## Tabulated band gaps for crystals of space group Pm that contain nitrogen

For 6 crystals of space group Pm that contain nitrogen, the band gaps were computed with the unnamed plane-wave code using HSE06. The values are collected in the table below. For the structures themselves, a prior relaxation with r2SCAN was used. The mean atomic mass is not a calculated result. It follows directly from the chemical formula.

| crystal | mean atomic mass (u) | band gap (eV) |
|---|---|---|
| Si5SnN8 | 26.51 | 4.52 |
| Ge2SnN4 | 45.71 | 2.49 |
| SiGe3Sn2N8 | 42.53 | 2.81 |
| Si3GeSn2N8 | 36.17 | 3.42 |
| SiGeSnN4 | 39.35 | 3.18 |
| Si2SnN4 | 32.99 | 3.54 |

Within this set, Si5SnN8 shows the largest band gap and Ge2SnN4 the smallest. Here the two orderings are completely opposed, so that whichever crystal ranks higher in band gap ranks lower in mean atomic mass.

It should be kept in mind that calculations like these cannot tell whether all of the crystals can be made. Several exist only on paper.